### Elastic constant C11, volume per atom, elastic constant C12 and elastic constant C33 of crystals of space group P-3m1 that contain palladium

Shown below are 14 crystals of space group P-3m1 that contain palladium with their elastic constant C11, volume per atom, elastic constant C12 and elastic constant C33. All values were calculated with PET-OMat-S using UPET 0.3.1.

| crystal | C11 (GPa) | volume per atom (Å³) | C12 (GPa) | C33 (GPa) |
|---|---|---|---|---|
| HfPdTe4 | 68.8 | 28.978 | 22.3 | 20.34 |
| ZrPdTe4 | 75.7 | 28.549 | 28.2 | 27.91 |
| TiPdTe4 | 64.2 | 27.022 | 29.0 | 31.35 |
| PdPtTe4 | 123.8 | 25.753 | 44.1 | 53.95 |
| PdPt2Sn6 | 90.1 | 23.428 | 86.1 | 93.21 |
| PdPtTe2 | 130.7 | 22.186 | 93.1 | 130.78 |
| CuAuPd2Sn2 | 138.5 | 17.626 | 112.8 | 176.03 |
| CoPdSn2 | 144.5 | 18.878 | 98.8 | 183.67 |
| Cd3Ag2Au3Pd4 | 173.9 | 17.598 | 93.2 | 188.88 |
| Ni6Cu2PdSn3 | 239.0 | 13.600 | 125.7 | 265.48 |
| K4PdPtC4 | 38.1 | 24.629 | 16.3 | 276.36 |
| Co3Pd | 299.9 | 12.152 | 136.3 | 302.70 |
| Ni3Pd | 291.2 | 12.128 | 154.1 | 305.55 |
| Co6Pd | 302.9 | 11.598 | 124.7 | 319.39 |

The largest volume per atom in the table belongs to HfPdTe4 (28.978 Å³), the smallest to Co6Pd (11.598 Å³). The volume per atom and the elastic constant C11 broadly move in opposite directions: where the volume per atom is larger, the elastic constant C11 is mostly lower.

The trend does not hold everywhere. Compared with K4PdPtC4, ZrPdTe4 has a larger volume per atom (28.549 Å³ against 24.629 Å³), but its elastic constant C11 is higher (75.7 GPa against 38.1 GPa). A steady rise in volume per atom is seen in TiPdTe4 27.022 Å³, ZrPdTe4 28.549 Å³, HfPdTe4 28.978 Å³, where one element moves down its group and the rest stays unchanged.

Calculations of this kind do not show whether all of these crystals can be made, and some of them exist only on paper.